### Volume per atom and density of crystals that contain sulfur: calculated values

This exercise uses calculated data for 13 crystals that contain sulfur. The table gives volume per atom and density, obtained with LDA in CP2K. The calculations do not produce the mean atomic mass. That value is fixed by the composition of each crystal.

| crystal | mean atomic mass (u) | volume per atom (Å³) | density (g/cm³) |
|---|---|---|---|
| Pb4Se3S (Imma) | 137.2 | 26.3 | 8.7 |
| Hg4TeSeS2 (Pmm2) | 134.1 | 27.7 | 8.0 |
| Sn4Pb4Te3SeS4 (I4/mmm) | 118.4 | 27.1 | 7.3 |
| VMo3Te6S2 (Pmm2) | 97.4 | 22.8 | 7.1 |
| Cd3Se2S (Immm) | 87.9 | 21.1 | 6.9 |
| PbSnS2 (R-3m) | 97.5 | 23.8 | 6.8 |
| Cd3HgTe2SeS (P3m1) | 113.0 | 29.8 | 6.3 |
| CdS (P3_221) | 72.2 | 20.0 | 6.0 |
| Ge4SnTe2S3 (I4mm) | 76.1 | 22.9 | 5.5 |
| SeS (P4/mmm) | 55.5 | 18.8 | 4.9 |
| Cu2SiS3 (Cmc2_1) | 41.9 | 16.7 | 4.2 |
| TiSi2SnS8 (P-42m) | 39.9 | 21.1 | 3.1 |
| HS (zinc blende) | 16.5 | 10.0 | 2.7 |

- Compare any two crystals in the table. In most cases, the one with the larger volume per atom also has the higher mean atomic mass.
- Cd3HgTe2SeS and Pb4Se3S run against this tendency. Although Cd3HgTe2SeS has the larger volume per atom (29.8 Å³, compared with 26.3 Å³ for Pb4Se3S), its mean atomic mass of 113.0 u is lower than the 137.2 u of Pb4Se3S.
- We now average the volume per atom over two groups. For the 5 crystals that contain tellurium, the mean is 26.1 Å³. For all others it is 19.7 Å³.
- The largest volume per atom in the table belongs to Cd3HgTe2SeS, at 29.8 Å³. The smallest belongs to HS, at 10.0 Å³.